## Crystals of three elements, densities of states near the Fermi level

I ran PBEsol calculations in FLEUR on 10 crystals of three elements to get their densities of states near the Fermi level. The table gives the results. Mean atomic masses follow from the formulas and are given here only for comparison.

| crystal | structure | mean atomic mass (u) | DOS within 0.2 eV of the Fermi level (states/eV per atom) |
|---|---|---|---|
| Ni3Sn2Bi2 | C2/m | 118.8 | 0.46 |
| WMoN2 | P-6m2 | 77.0 | 0.52 |
| NbV2N3 | P-3m1 | 39.5 | 0.72 |
| CoNiC4 | R-3m | 27.6 | 0.54 |
| AlSbN2 | R-3m | 44.2 | 0.17 |
| Rh4SbAs | R-3m | 101.4 | 0.39 |
| ZrGa2Cu | P4/nmm | 73.6 | 0.37 |
| GaFe3N | Pm-3m | 50.3 | 1.01 |
| BaBiO3 | Fm-3m | 78.9 | 0.12 |
| Ni3Au3Sn2 | Amm2 | 125.6 | 0.61 |

As far as I can tell, the mean atomic mass and the density of states near the Fermi level vary independently in this table. In this set the density of states near the Fermi level is lowest for BaBiO3 (0.12 states/eV per atom) and highest for GaFe3N (1.01 states/eV per atom).